Net spin moments per atom of crystals that contain manganese

The net spin moments per atom of 10 crystals that contain manganese in this table come from PBEsol calculations in SIESTA. All geometries come from an earlier relaxation with r2SCAN. Unlike the other columns, mean atomic mass needs no calculation beyond the formula.

```
crystal     structure  mean atomic mass (u)  net moment per atom (μB)
LiVMnF6        P4_2nm                 25.20                     0.778
MnInCo2       Heusler                 71.91                     1.178
LaMnO3           Pnma                 48.37                     0.796
LiMnF3            R-3                 23.77                     0.000
ScMnFeBiO6         R3                 46.07                     0.700
Mn2Fe4CoNi       P4mm                 56.36                     2.341
K2MnS2           Ibam                 39.45                     1.000
MnCo2Pb       Heusler                 95.00                     1.289
Ti2MnO4        spinel                 30.67                     0.516
VMnCuF6        P4_2nm                 31.49                     0.778
```

The net spin moment per atom is largest for Mn2Fe4CoNi, at 2.341 μB, and smallest for LiMnF3, at 0.000 μB. A higher mean atomic mass is mostly found in crystals whose net spin moment per atom is larger.

An exception: LiVMnF6 has a larger net spin moment per atom than ScMnFeBiO6 (0.778 μB against 0.700 μB), while its mean atomic mass is lower (25.20 u against 46.07 u). The 3 crystals that contain cobalt have a mean net spin moment per atom of 1.603 μB, the others one of 0.653 μB.